# Elastic constant C33 and lattice parameter a for a set of crystals of space group I-42m that contain sulfur

The values below are calculated, not measured. They give the elastic constant C33 and lattice parameter a of 18 crystals of space group I-42m that contain sulfur, from PET-MAD-S 1.6 runs in UPET. These calculations do not show whether all of these crystals can be made. Some of them exist only on paper.

\begin{tabular}{lrr}
\hline
crystal & C33 (GPa) & a (Å) \\
\hline
KMg2GaS4 & 33.1 & 6.4710 \\
BeAg2PbS4 & 90.1 & 5.3716 \\
BeAg2SnS4 & 103.3 & 5.2445 \\
GaCd2CuS4 & 90.9 & 5.5677 \\
Cu2HgPbS4 & 82.4 & 5.6012 \\
Mg2ZnCdS4 & 77.8 & 5.6631 \\
ScZn2CuS4 & 98.3 & 5.3947 \\
Na2SrSiS4 & 63.7 & 7.1083 \\
Zn2AlAgS4 & 87.3 & 5.5529 \\
Cu3AsS4 & 105.2 & 5.2734 \\
Cu2AgSbS4 & 83.0 & 5.5902 \\
Na2CdSiS4 & 66.2 & 5.5113 \\
Mg2GaAgS4 & 72.3 & 5.7373 \\
Be2AlCuS4 & 135.8 & 5.0615 \\
HfBeAg2S4 & 82.4 & 5.3744 \\
Li2CdSiS4 & 52.8 & 5.4681 \\
LiMg2GaS4 & 67.8 & 5.6411 \\
TiAg4S4 & 45.9 & 6.0133 \\
\hline
\end{tabular}

The elastic constant C33 is highest for Be2AlCuS4 (135.8 GPa) and lowest for KMg2GaS4 (33.1 GPa). The lattice parameter a and the elastic constant C33 tend to move in opposite ways. A larger lattice parameter a usually comes with a lower elastic constant C33. Among the departures from this tendency is Cu2HgPbS4. Its lattice parameter a of 5.6012 Å exceeds the 5.4681 Å of Li2CdSiS4, whereas its elastic constant C33 (82.4 GPa) is higher than the 52.8 GPa found for Li2CdSiS4. ScZn2CuS4 and Li2CdSiS4 are close in lattice parameter a, with 5.3947 Å and 5.4681 Å. In elastic constant C33 they are far apart, at 98.3 GPa and 52.8 GPa.